For 7 crystals of space group Cm, the volume per atom and density were computed at the PBEsol level with GPAW. The results are collected in the table. The mean atomic mass given in the table is derived from the formula, not from the calculations.

```
crystal,mean atomic mass (u),volume per atom (Å³),density (g/cm³)
Ge2Bi2Te4Se,128.07,30.4,7.002
Pt2Se3S,109.86,19.2,9.497
Ge4SnTe5,104.72,27.0,6.448
HfGeSn2N4,68.07,15.2,7.448
NbAsP,66.27,16.7,6.607
Y2HfGeO7,49.18,15.0,5.448
NaLi5ZnGa2,29.17,18.9,2.564
```

Of all entries, the volume per atom is largest for Ge2Bi2Te4Se (30.4 Å³) and smallest for Y2HfGeO7 (15.0 Å³). Where the volume per atom is larger, the mean atomic mass is, as a rule, higher too. This tendency is not followed by NaLi5ZnGa2 and HfGeSn2N4. Although NaLi5ZnGa2 has the larger volume per atom (18.9 Å³ against 15.2 Å³), its mean atomic mass is lower (29.17 u against 68.07 u). Although Pt2Se3S and NaLi5ZnGa2 have almost equal volumes per atom, 19.2 Å³ and 18.9 Å³, their mean atomic masses are clearly different, at 109.86 u and 29.17 u.

Calculations of this kind do not show whether all of these crystals can be made. Some of them exist only on paper.